The table below gives the volume per atom and minimum direct gap of 17 crystals of four elements, all calculated with PBE in VASP 6.6.1.

```
crystal,structure,volume per atom (Å³),minimum direct gap (eV)
Hf2Al3C2N3,Imm2,10.460,0.223
Mg2Cd3Hg3Se8,P222,29.410,0.356
YSc2AlN4,I4/mmm,11.770,0.400
ZnCdTeSe,R3m,29.635,0.606
AlGaIn2N4,Fmm2,13.446,0.731
CsLiSO,P3m1,26.296,0.987
Ce2SiSnO8,I-4m2,14.290,1.367
MgAu2SiS4,Pmn2_1,23.265,1.881
Cd3Br2Cl2F2,Fmmm,29.930,2.156
TiSnPb2O6,I4/m,13.126,2.187
CaTiSeO2,Amm2,16.644,2.230
ZrHf2TiO8,P2/m,12.279,2.305
ZrTiSi2O8,I-4,9.606,2.468
MgZrTa2O8,Cm,13.016,3.353
BaZr2PbO6,I-42m,14.816,3.365
ZrHf2SnO8,P-42m,11.311,3.855
La2LuYO6,P2_1/c,15.078,4.482
```

The volume per atom does not follow the minimum direct gap in any clear way in this set. If you take the 3 crystals that contain aluminium, their mean minimum direct gap comes to 0.451 eV, against 2.257 eV for the remainder. These results don't show whether each crystal can be made, and a few of them have only ever existed on paper.